Using FLEUR MaX-R8.1 with WC, Fermi velocity, density of states near the Fermi level and net spin moment per atom were calculated for 6 crystals of space group P4/mmm that contain nickel. The table gives the results. Relaxation of the structures was done separately, with PBEsol, before the runs listed here. Mean atomic mass follows from the chemical formula alone and is given for comparison.

| crystal | mean Fermi velocity (×10⁵ m/s) | DOS within 0.2 eV of the Fermi level (states/eV per atom) | mean atomic mass (u) | net moment per atom (μB) |
|---|---|---|---|---|
| FeNi | 4.5 | 0.6 | 57.27 | 1.56 |
| CoNiGe2 | 3.8 | 0.7 | 65.72 | 0.11 |
| ZnNiPt2 | 3.4 | 1.0 | 128.56 | 0.00 |
| NiCu | 2.9 | 0.9 | 61.12 | 0.23 |
| Mn2CoNi | 2.5 | 0.9 | 56.88 | 2.16 |
| CoNi3 | 1.9 | 1.5 | 58.75 | 0.88 |

The order by net spin moment per atom is the order by mean atomic mass turned around, without exception. At 2.16 μB, the net spin moment per atom of Mn2CoNi is the largest in the set, while ZnNiPt2 sits at the bottom with 0.00 μB.